### Product of resistivity and mean free path, formation energy and basal-plane Drude plasma energy for a set of crystals of space group R-3m

For 17 crystals of space group R-3m we calculated the product of resistivity and mean free path, formation energy and basal-plane Drude plasma energy with r2SCAN, running the unnamed code, and the results are summarised below.

```
crystal,resistivity × mean free path (×10⁻¹⁶ Ω m²),formation energy (eV/atom),basal-plane Drude plasma energy (eV)
Ba2N,37.56,-0.59,2.6
Sc3N2,17.56,-1.74,3.4
Ti3C2,16.40,-0.90,3.5
Zr3C2,20.82,-0.90,3.5
Hf2Al3Rh,13.36,-0.75,3.8
Hf3C2,16.57,-0.94,3.9
TaAlC2,18.71,-0.26,4.7
Sc2AsSe,15.13,-1.78,4.8
VAlC2,14.17,-0.13,4.8
Hf2AlC,18.70,-0.76,5.0
ScTiN2,9.74,-2.08,5.8
YZrN2,11.93,-1.99,6.1
Ta2W3,11.25,-0.12,6.1
YHfN2,11.87,-1.99,6.2
LuZrN2,11.18,-2.04,6.5
Ta2Nb3,5.75,0.00,7.1
W3N2,7.81,0.05,8.3
```

Of these crystals, Ba2N has the largest product of resistivity and mean free path, at 37.56 ×10⁻¹⁶ Ω m², whilst Ta2Nb3 has the smallest product of resistivity and mean free path, at 5.75 ×10⁻¹⁶ Ω m². In most cases a crystal with a higher basal-plane Drude plasma energy has a smaller product of resistivity and mean free path. The tendency does not hold for Hf2AlC against Hf2Al3Rh: the basal-plane Drude plasma energy is higher for Hf2AlC (5.0 eV against 3.8 eV), whereas its product of resistivity and mean free path is larger (18.70 ×10⁻¹⁶ Ω m² against 13.36 ×10⁻¹⁶ Ω m²).